### The elastic constant C12 and maximum zone-centre phonon frequency without LO shift of crystals that contain copper

The table lists the elastic constant C12 and maximum zone-centre phonon frequency without LO shift of 9 crystals that contain copper, calculated with MACE-MPA-0 in MACE.

```
crystal       structure  C12 (GPa)  max. phonon at Γ, no LO shift (cm⁻¹)
CuSnAs2           I-42d         51                                 228.2
Zn6CuO7             R3m        104                                 520.3
GaCuPtAs           P3m1         90                                 210.5
NiCu2          fluorite         94                                 236.7
Ti2ZnCuO6            R3        197                                 759.5
TiCuMo     half-Heusler        107                                 160.6
Fe5CuSe6            R-3         40                                 161.1
Ti2CoCu          P4/mmm        125                                 254.5
BeNiCu2          P4/mmm        156                                 334.8
```

The maximum zone-centre phonon frequency without LO shift and the elastic constant C12 tend to increase together across the table. The tendency does not hold for CuSnAs2 and TiCuMo: the maximum zone-centre phonon frequency without LO shift of CuSnAs2 is higher (228.2 cm⁻¹ against 160.6 cm⁻¹), but its elastic constant C12, 51 GPa, is lower than that of TiCuMo, 107 GPa. The comparison of Zn6CuO7 with Ti2CoCu runs counter to the tendency as well: a higher maximum zone-centre phonon frequency without LO shift, 520.3 cm⁻¹ as opposed to 254.5 cm⁻¹, goes with an elastic constant C12 that is lower, 104 GPa as opposed to 125 GPa.